## Crystals of space group Pmmm that contain sulfur: density and lattice parameter a

The table lists density and lattice parameter a for 7 crystals of space group Pmmm that contain sulfur, calculated with LDA in VASP. Mean atomic masses follow from the formulas, not from the calculations.

```
crystal  density (g/cm³)  mean atomic mass (u)   a (Å)
Pt3SnS4            8.748                104.02  3.4254
Zn3CS              5.559                 48.04  3.4339
Ni3PbS4            5.983                 63.94  3.2880
Pt3PbS4            9.360                115.09  3.4395
Pt3GeS4            8.691                 98.26  3.4146
K2PtSeS            5.338                 76.86  3.6515
Pd3PbS4            6.670                 81.84  3.4381
```

The lattice parameter a is largest for K2PtSeS (3.6515 Å) and smallest for Ni3PbS4 (3.2880 Å). Here the mean atomic mass says little about the lattice parameter a. The series Pt3GeS4 3.4146 Å, Pt3SnS4 3.4254 Å, Pt3PbS4 3.4395 Å changes one element down a group, and the lattice parameter a grows with each step. Mean lattice parameter a: 3.4827 Å for the 4 crystals that contain platinum, 3.3867 Å for the rest.